## Calculated density, formation energy and lattice parameter a for crystals of space group P3m1 that contain selenium

We have now calculated the density, formation energy and lattice parameter a for 15 crystals of space group P3m1 that contain selenium, using rev-vdW-DF2 in VASP, and the results are collected in the table. The mean atomic mass is given by the formula of each crystal and is not an output of the calculations.

```
crystal       mean atomic mass (u)  density (g/cm³)  formation energy (eV/atom)   a (Å)
Cu2SeS                       59.53            5.368                     -0.2143  3.8745
Ge2SbAsSe5                   81.87            5.685                     -0.2182  3.9530
TiSnTe2Se2                   96.62            5.961                     -0.4171  3.6570
ZrHf2Se3S3                   86.81            6.135                     -1.5373  3.6841
VMoTeSe2S                    77.42            6.199                     -0.6514  3.3272
GeBiSb3Se7                   99.97            6.222                     -0.2926  4.0713
Mo4Te3SeS4                   81.15            6.483                     -0.6417  3.3196
ZrMoTe3Se                   108.16            6.804                     -0.6078  3.6611
Mo2Sn2Te5Se3                108.69            6.933                     -0.1434  3.6172
TaMoSnSe6                    96.60            7.070                     -0.4479  3.5752
TiPt2Se3S3                   85.68            7.126                     -0.6754  3.5950
NbW3Se3S5                    86.80            7.509                     -0.8627  3.2539
WMo3Te5Se3                  112.22            7.945                     -0.3564  3.4431
TaWSe2S2                     97.81            8.145                     -0.8570  3.3066
Mo4SeS                       82.47            8.484                      0.0730  3.0854
```

At the top end of the lattice parameter a column is GeBiSb3Se7 (4.0713 Å), and at the bottom end is Mo4SeS (3.0854 Å). As a rough rule here, the larger the lattice parameter a, the lower the density.

Compare Mo2Sn2Te5Se3 with VMoTeSe2S. The lattice parameter a is larger for Mo2Sn2Te5Se3 (3.6172 Å against 3.3272 Å), but the density of Mo2Sn2Te5Se3 is higher (6.933 g/cm³ against 6.199 g/cm³). Averaged over the 3 crystals that contain tungsten, the lattice parameter a is 3.3345 Å. The other crystals average 3.6184 Å. Mo4Te3SeS4 and TaWSe2S2 have almost the same lattice parameter a (3.3196 Å and 3.3066 Å), but their density differs clearly, 6.483 g/cm³ against 8.145 g/cm³.